# Work function, density of states near the Fermi level and surface energy for a set of films with (001) faces

For 10 films with (001) faces, the work function, density of states near the Fermi level and surface energy were calculated with PBE, using GPAW, and are collected in the table that follows.

```
crystal           crystal structure    film  work function (eV)  DOS within 0.2 eV of the Fermi level (states/eV per atom)  surface energy (J/m²)
CoWP(001)                      Pnma  13.5 Å               4.345                                                      0.683                   2.43
FeCo4(001)                     Immm   6.3 Å               4.497                                                      1.103                   2.42
TiTa2Si4Ge2(001)               C222  13.4 Å               4.200                                                      0.587                   2.41
Rh(001)                         fcc  23.0 Å               5.060                                                      1.468                   2.34
Nb(001)                         bcc  16.5 Å               3.561                                                      1.275                   2.32
AlCo(001)                     P2_13   9.2 Å               4.507                                                      1.211                   2.14
FeNi(001)                      P2/m   6.2 Å               4.835                                                      0.914                   1.97
AlCu3(001)                     Pmmn  13.7 Å               4.416                                                      0.302                   1.25
In(001)                         bcc   9.5 Å               3.849                                                      0.454                   0.37
InTe(001)                 rock salt   9.4 Å               4.519                                                      0.430                   0.19
```

The largest work function in the table belongs to Rh(001) (5.060 eV), the smallest to Nb(001) (3.561 eV). For these crystals, knowing the density of states near the Fermi level tells us little about the work function.